Consider the following 11 crystals of three elements. Their longitudinal speed of sound and Debye temperature were calculated using UPET at the PET-MAD-S 1.6 level, and the results are given in the table. Unlike the other columns, the mean atomic mass needs no calculation beyond the formula itself.

<table>
<tr><th>crystal</th><th>mean atomic mass (u)</th><th>longitudinal speed of sound (km/s)</th><th>elastic Debye temperature (K)</th></tr>
<tr><td>TaSi2C3 (P3m1)</td><td>45.53</td><td>7.62</td><td>645.62</td></tr>
<tr><td>W2MoC3 (R32)</td><td>83.28</td><td>6.67</td><td>601.42</td></tr>
<tr><td>Ti3Nb2Al11 (P4mm)</td><td>39.14</td><td>6.98</td><td>536.62</td></tr>
<tr><td>GaInP2 (P-4m2)</td><td>61.62</td><td>5.27</td><td>346.35</td></tr>
<tr><td>SrZrAs2 (R-3m)</td><td>82.17</td><td>4.99</td><td>341.25</td></tr>
<tr><td>TaVN2 (P3m1)</td><td>64.98</td><td>5.77</td><td>338.56</td></tr>
<tr><td>Hf5GeN8 (Pm)</td><td>76.94</td><td>4.51</td><td>297.57</td></tr>
<tr><td>Zn4TeSe3 (Amm2)</td><td>78.25</td><td>4.17</td><td>262.55</td></tr>
<tr><td>Pb2SeS (P3m1)</td><td>131.36</td><td>2.53</td><td>178.71</td></tr>
<tr><td>K2PtCl6 (Fm-3m)</td><td>54.00</td><td>2.83</td><td>175.88</td></tr>
<tr><td>Rb4ZnP2 (R-3m)</td><td>67.03</td><td>2.94</td><td>150.23</td></tr>
</table>

Crystals with a higher Debye temperature tend, on the whole, to have a higher longitudinal speed of sound as well. Compare Pb2SeS with Rb4ZnP2: Pb2SeS has the higher Debye temperature, 178.71 K as against 150.23 K, and yet its longitudinal speed of sound (2.53 km/s) is lower than that of Rb4ZnP2 (2.94 km/s). The Debye temperature is highest for TaSi2C3 (645.62 K) and lowest for Rb4ZnP2 (150.23 K).